Data on point defects in crystals that contain magnesium: maximum atomic spin moment and maximum gap near the Fermi level

The values in this table are calculated maximum atomic spin moment and maximum gap near the Fermi level for 11 point defects in crystals that contain magnesium, obtained with PBEsol+D3(BJ) as implemented in SIESTA 5.4.2. The crystal structures were relaxed beforehand with PBEsol.

```
crystal    crystal structure                                                             defect  max. spin moment of an atom (μB)  max. gap near the Fermi level (eV)
Mg2ZnO3                P-3m1                                       Zn vacancy, cell of 23 atoms                              0.25                               3.462
MgCdSeS                 P3m1                                         Cu-doped, cell of 36 atoms                              0.31                               1.375
Mg2Zn3O5                Imm2                         Zn vacancy (site 1 of 2), cell of 29 atoms                              0.34                               1.881
MgGeO3                  Cmcm                                       Mg vacancy, cell of 29 atoms                              0.36                               2.451
LiMgN                   Pnma                                       Mg vacancy, cell of 23 atoms                              0.38                               2.164
MgZn4O5                  R3m                         Zn vacancy (site 4 of 4), cell of 29 atoms                              0.39                               1.198
MgZnO2                  R-3m  N-doped, −3% biaxial strain in the (0001) plane, cell of 28 atoms                              0.42                               2.419
Mg5ZnO6                 Amm2                                         Au-doped, cell of 48 atoms                              0.43                               0.800
Mg2SiGeN4               P2_1                         Mg vacancy (site 1 of 2), cell of 31 atoms                              0.44                               2.771
Mg2GeSnN4                 Pc                                                           12.5% Cu                              0.45                               1.049
MgO                rock salt                                          N-doped, cell of 32 atoms                              0.56                               3.886
```

N-doped MgO has the largest maximum atomic spin moment, 0.56 μB, while the Zn vacancy in Mg2ZnO3 has the smallest, 0.25 μB. Within this table, the maximum atomic spin moment does not follow the maximum gap near the Fermi level in any clear way.